MACE 0.3.16 calculations at the MACE-MPA-0 level gave the bulk modulus, elastic constant C13 and mean nearest-neighbour distance of 11 crystals of three elements shown in the table.

```
crystal	bulk modulus (GPa)	C13 (GPa)	mean nearest-neighbour distance (Å)
TaSiN2 (P3m1)	219	163	1.8545
ReMo2O9 (P-3m1)	193	154	1.8991
AlCoCu2 (P4mm)	152	135	2.4621
GdY2N3 (P-3m1)	159	79	2.4668
Mn6PtIr (P-6m2)	103	0	2.4940
In2CdS4 (I-4)	31	26	2.5126
CoCu2Pt (P4mm)	164	139	2.5653
FeCo3Pt4 (P-4m2)	237	191	2.6113
MnSnSe3 (R3)	32	14	2.6668
Ta2CuW (P4/mmm)	217	161	2.7586
Ga2In5Sb7 (R3m)	43	24	2.7874
```

Of all crystals in the table, Ga2In5Sb7 has the largest mean nearest-neighbour distance, at 2.7874 Å. TaSiN2 has the smallest, at 1.8545 Å. Comparing the bulk modulus with the mean nearest-neighbour distance for these crystals gives no clear relation. For TaSiN2 and Ta2CuW, the bulk modulus is nearly the same (219 GPa, 217 GPa), whereas the mean nearest-neighbour distance is 1.8545 Å for TaSiN2 and 2.7586 Å for Ta2CuW.